### Computed minimum direct gaps of crystals of space group P3m1 that contain oxygen

We calculated the minimum direct gaps of 12 crystals of space group P3m1 that contain oxygen. The method was HSE06, and the program was VASP 6.6.1. The results fill the table below. The structures themselves were not relaxed here. That was done before, with PBE. The mean atomic mass is not a calculated result. It follows directly from each formula.

| crystal | mean atomic mass (u) | minimum direct gap (eV) |
|---|---|---|
| ZrHfSnO6 | 53.8 | 4.5 |
| MgCd2O3 | 49.5 | 1.6 |
| CsLiSO | 47.0 | 2.0 |
| MgZn2SnO4 | 42.2 | 1.2 |
| ZrHfTiO6 | 46.0 | 3.5 |
| Zn3HgO4 | 57.6 | 0.8 |
| NaLiSO | 19.5 | 1.5 |
| LaAgSO | 73.7 | 1.1 |
| ZrHfSiO6 | 43.8 | 3.9 |
| Ba2SeO | 92.4 | 3.1 |
| MgZn2GeO4 | 36.5 | 2.3 |
| ZrHfGeO6 | 48.7 | 3.6 |

The minimum direct gap ranges from 0.8 eV for Zn3HgO4 up to 4.5 eV for ZrHfSnO6. The minimum direct gap and the mean atomic mass show no clear link in this table. Split the table in two. The 4 crystals that contain zirconium average 3.9 eV in minimum direct gap, the rest 1.7 eV. Look at ZrHfSiO6 3.9 eV, ZrHfGeO6 3.6 eV, ZrHfSnO6 4.5 eV. Only one element changes, down a single group, yet the minimum direct gap changes direction along the way.